Table of computed estimated Vickers hardness, bulk modulus, longitudinal speed of sound and minimum optical phonon frequency for crystals that contain indium

For 9 crystals that contain indium, the estimated Vickers hardness, bulk modulus, longitudinal speed of sound and minimum optical phonon frequency given here were obtained from calculations with PBE, performed in SIESTA 5.4.2.

```
crystal	structure	estimated Vickers hardness (GPa)	bulk modulus (GPa)	longitudinal speed of sound (km/s)	min. optical phonon at Γ (cm⁻¹)
GaIn2Sb3	Cc	3	38.73	3.6	33
InAlSb2	R3m	4	43.10	4.0	41
In4As3P	I-42m	4	49.48	4.1	54
Ga3InSb2As2	Amm2	4	48.25	4.1	37
AlIn2As3	I-4m2	4	53.68	4.4	51
InP	wurtzite	5	60.43	4.7	54
AlInAs2	R3m	5	58.06	4.7	56
GaIn2P3	Cc	5	62.37	5.0	55
AlInP2	R3m	6	68.69	5.8	78
```

Of all the entries, AlInP2 shows the highest bulk modulus (68.69 GPa), while GaIn2Sb3 shows the lowest bulk modulus (38.73 GPa). The bulk modulus and the longitudinal speed of sound vary largely in the same direction: a higher bulk modulus usually coincides with a higher longitudinal speed of sound. The 3 crystals that contain antimony have a mean bulk modulus of 43.36 GPa, while the remaining crystals have a mean of 58.78 GPa.